Here we have 9 crystals that contain carbon. For each one, the Debye temperature, longitudinal speed of sound, shear modulus and minimum direct gap were calculated with r2SCAN in GPAW.

| crystal | structure | elastic Debye temperature (K) | longitudinal speed of sound (km/s) | shear modulus (GPa) | minimum direct gap (eV) |
|---|---|---|---|---|---|
| Si2PbC3 | P6_3mc | 614.65 | 7.178 | 123.8 | 1.3 |
| TiC | zinc blende | 498.16 | 7.889 | 46.3 | 0.7 |
| GeC | zinc blende | 751.61 | 8.346 | 161.5 | 3.8 |
| GeC | wurtzite | 756.90 | 8.394 | 164.0 | 3.3 |
| Si2SnC3 | P6_3mc | 782.22 | 8.900 | 143.9 | 2.9 |
| SnC7 | P-43m | 1029.44 | 10.295 | 205.7 | 1.7 |
| SiC | P-6m2 | 1107.73 | 11.939 | 171.1 | 3.2 |
| SiC | wurtzite | 1184.27 | 12.406 | 199.7 | 4.5 |
| SiC | zinc blende | 1188.77 | 12.424 | 201.3 | 5.1 |

- Now compare the longitudinal speed of sound with the Debye temperature. Crystals whose longitudinal speed of sound is higher mostly have a higher Debye temperature too. This is a tendency, not a strict rule.
- TiC and Si2PbC3 break the pattern. The longitudinal speed of sound of TiC is higher: 7.889 km/s against 7.178 km/s. But its Debye temperature is lower: 498.16 K against 614.65 K.
- SiC (zinc blende) has the highest longitudinal speed of sound here, 12.424 km/s. Si2PbC3 has the lowest, 7.178 km/s.
- Group the crystals. The 5 that contain silicon have a mean longitudinal speed of sound of 10.569 km/s. The remaining ones have a mean of 8.731 km/s.